## Formation energy, minimum optical phonon frequency and maximum zone-centre phonon frequency without LO shift across a set of crystals that contain palladium

Using MACE 0.3.16 with MACE-MPA-0, the formation energy, minimum optical phonon frequency and maximum zone-centre phonon frequency without LO shift were calculated for 14 crystals that contain palladium, and the results are gathered in the table.

```
crystal	structure	formation energy (eV/atom)	min. optical phonon at Γ (cm⁻¹)	max. phonon at Γ, no LO shift (cm⁻¹)
PdGeO2	P4/mmm	-0.48	-364.26	550
Zn2Ni3Pd3N2	P4mm	-0.02	57.30	643
Fe6CoPd5	P4/mmm	-0.02	81.07	225
CoPd3Si4	Pm	-0.54	83.80	355
Mn2PdPt	F-43m	-0.10	133.48	188
BaPdO3	P6_3/mmc	-1.54	-76.29	545
NiPdSi	half-Heusler	-0.15	168.95	251
LaInPdO4	I4mm	-1.89	-85.07	591
PdIrSi2	P2_1/m	-0.65	78.54	381
Co3PdGe4	C2/m	-0.23	60.71	252
Pd3Ir	P2_1/m	0.10	90.93	199
Fe3Pd2	R-3m	0.05	51.21	218
PdPt3Ir2Si3	Amm2	-0.50	37.33	420
Pd2Ru3Si3Ge2	Cmmm	-0.31	-47.34	270
```

At one end of the range sits NiPdSi, with a minimum optical phonon frequency of 168.95 cm⁻¹. At the other end is PdGeO2, with -364.26 cm⁻¹. There is a general trend for the maximum zone-centre phonon frequency without LO shift to be lower where the minimum optical phonon frequency is higher. Not every crystal follows this pattern. Compare CoPd3Si4 and Fe3Pd2, whose minimum optical phonon frequency values are 83.80 cm⁻¹ and 51.21 cm⁻¹, respectively. Although the minimum optical phonon frequency of CoPd3Si4 is higher, its maximum zone-centre phonon frequency without LO shift (355 cm⁻¹) is higher than that of Fe3Pd2 (218 cm⁻¹).

Negative values in the phonon frequencies should be read as imaginary frequencies. Where they appear, the structure is not stable in this form. Calculations of this kind do not tell us whether all of these crystals can actually be made, and some of them exist only on paper.